## Calculated ionisation energy and electron affinity: sheets that contain sulfur

In GPAW, we ran PBE0@PBE calculations on 9 sheets that contain sulfur. The table holds the resulting ionisation energy and electron affinity. Note the two steps: the structures were relaxed with PBE+D3(BJ), and the properties were calculated afterwards with a different method.

```json
[
  {"crystal": "SnS2", "form": "2 layers", "ionisation energy (eV)": 7.64, "electron affinity (eV)": 4.7},
  {"crystal": "ZrS2", "form": "3 layers", "ionisation energy (eV)": 7.24, "electron affinity (eV)": 4.6},
  {"crystal": "Zr3Se2S4", "form": "2 layers", "ionisation energy (eV)": 6.74, "electron affinity (eV)": 4.6},
  {"crystal": "HfSeS", "form": "4 layers", "ionisation energy (eV)": 6.49, "electron affinity (eV)": 4.4},
  {"crystal": "InS", "form": "3 layers", "ionisation energy (eV)": 6.75, "electron affinity (eV)": 4.2},
  {"crystal": "HfS3", "form": "2 layers", "ionisation energy (eV)": 6.82, "electron affinity (eV)": 4.1},
  {"crystal": "GaInS2", "form": "2 layers", "ionisation energy (eV)": 6.80, "electron affinity (eV)": 3.7},
  {"crystal": "Sb2S3", "form": "2 layers", "ionisation energy (eV)": 6.05, "electron affinity (eV)": 3.6},
  {"crystal": "In2SeS", "form": "2 layers", "ionisation energy (eV)": 6.37, "electron affinity (eV)": 3.4}
]
```

The highest ionisation energy in the table belongs to SnS2 and the lowest ionisation energy to Sb2S3. The electron affinity and the ionisation energy tend to move together in this table, although not every pair of crystals follows the pattern.

Zr3Se2S4 and HfS3 go against this tendency. The electron affinity is 4.6 eV for Zr3Se2S4 and 4.1 eV for HfS3, so it is larger for Zr3Se2S4, but the ionisation energy of Zr3Se2S4 is lower: 6.74 eV compared with 6.82 eV. The tendency is broken once more by HfSeS and GaInS2. Although the electron affinity of HfSeS is larger (4.4 eV against 3.7 eV), the ionisation energy of HfSeS is lower, with 6.49 eV against 6.80 eV.